Volume per atom and density across crystals that contain aluminium

Take 10 crystals that contain aluminium. Their volume per atom and density were worked out with MACE-MPA-0 in MACE 0.3.16, and that is what the table shows. The mean atomic mass column is different from the others, since it comes straight from the formula rather than from any calculation.

```
crystal      structure  volume per atom (Å³)  density (g/cm³)  mean atomic mass (u)
Al5Ga3Au4        P-42m                18.946              8.3                 94.33
Zr3Al3NiCu2      P-62m                16.430              6.1                 60.04
Al6CoAg          P-6m2                15.862              4.3                 41.09
AlCoMo6           Pm-3                14.979              9.2                 82.70
AlCoF5            Immm                11.990              3.6                 25.84
Al4C3             R-3m                11.641              2.9                 20.57
AlRuMo2        Heusler                15.106              8.8                 79.99
CrAl5           P6_322                14.667              3.5                 31.15
YAlSi             Cmcm                19.563              4.1                 47.99
Al5BN6              R3                 9.742              3.3                 19.15
```

The volume per atom and the mean atomic mass go the same way on the whole, in that the larger the one, the higher the other, as a rule rather than without fail. An exception is YAlSi: its volume per atom is larger than that of AlCoMo6 (19.563 Å³ against 14.979 Å³), yet its mean atomic mass is lower (47.99 u against 82.70 u).